Calculated lattice parameter a, Young's modulus and transverse speed of sound of crystals with the wurtzite structure

I calculated the lattice parameter a, Young's modulus and transverse speed of sound of 16 crystals with the wurtzite structure with LDA in CP2K and list the results in the table below.

```
crystal,a (Å),Young's modulus (GPa),transverse speed of sound (km/s)
SiC,3.0488,461.9,7.8
CuO,3.0533,63.0,1.9
AlN,3.0800,317.4,6.2
GaN,3.1670,281.7,4.2
GeC,3.1755,398.2,5.3
MgO,3.2784,124.8,4.1
CdO,3.6024,42.9,1.5
SiGe,3.8586,150.2,3.9
AlAs,3.9726,105.1,3.3
SiSn,4.1673,106.9,3.0
GeSn,4.2406,91.7,2.5
CdSe,4.2671,44.0,1.7
HgSe,4.2982,40.2,1.3
AlSb,4.3001,79.6,2.7
CdTe,4.5534,40.0,1.6
InSb,4.5561,56.5,1.9
```

In general, the Young's modulus is lower where the lattice parameter a is larger, although the trend is not strict. Compare SiGe and CuO. The lattice parameter a of SiGe is larger (3.8586 Å against 3.0533 Å), but its Young's modulus is higher (150.2 GPa against 63.0 GPa), contrary to the tendency. Likewise, the lattice parameter a of GeSn (4.2406 Å) is larger than that of CdO (3.6024 Å), while the Young's modulus of GeSn (91.7 GPa) is higher than that of CdO (42.9 GPa).